The table holds density and volume per atom for 14 crystals of space group P3m1. The values come from rev-vdW-DF2 calculations run in VASP. Mean atomic mass comes from the formula alone, not from the calculations.

| crystal | mean atomic mass (u) | density (g/cm³) | volume per atom (Å³) |
|---|---|---|---|
| Li2SnPbS5 | 55.6 | 4.475 | 20.617 |
| Ta2W2Te3Se5 | 125.6 | 9.043 | 23.063 |
| Si3GePb2C4 | 61.9 | 6.798 | 15.129 |
| Mo2Sn2Te5Se3 | 108.7 | 6.933 | 26.031 |
| BAs | 42.9 | 3.889 | 18.302 |
| CuGeSb2Se5 | 86.1 | 6.112 | 23.382 |
| In4Se3S | 91.0 | 5.172 | 29.228 |
| Ta2Mo2Te7Se | 127.2 | 8.274 | 25.521 |
| Si2Pb3C3 | 89.2 | 8.314 | 17.821 |
| WMo2Se2S4 | 73.5 | 6.531 | 18.700 |
| V2TeS3 | 54.3 | 4.760 | 18.937 |
| Sn2Te3S | 108.7 | 6.024 | 29.970 |
| Al5Cu2Ag5 | 66.8 | 6.978 | 15.890 |
| Al3Sb2As3N4 | 50.4 | 5.142 | 16.289 |

- As a rule, a higher density goes with a higher mean atomic mass, though not in every case.
- Compare Al5Cu2Ag5 with Sn2Te3S: density 6.978 g/cm³ against 6.024 g/cm³, mean atomic mass 66.8 u against 108.7 u. The density of Al5Cu2Ag5 is higher, yet its mean atomic mass is lower.
- Sn2Te3S is less dense than Al5Cu2Ag5 although its atoms are heavier. The reason is that they take up more room: 29.970 Å³ against 15.890 Å³ per atom.
- Si3GePb2C4 and In4Se3S also break the trend. Si3GePb2C4 has the higher density, 6.798 g/cm³ against 5.172 g/cm³, yet its mean atomic mass is lower than that of In4Se3S, 61.9 u against 91.0 u.
- Although the atoms of In4Se3S are heavier, it is less dense than Si3GePb2C4, since each atom occupies more volume, 29.228 Å³ against 15.129 Å³.
- Mo2Sn2Te5Se3 (density 6.933 g/cm³) and Al5Cu2Ag5 (density 6.978 g/cm³) are close in density but differ clearly in mean atomic mass, 108.7 u against 66.8 u.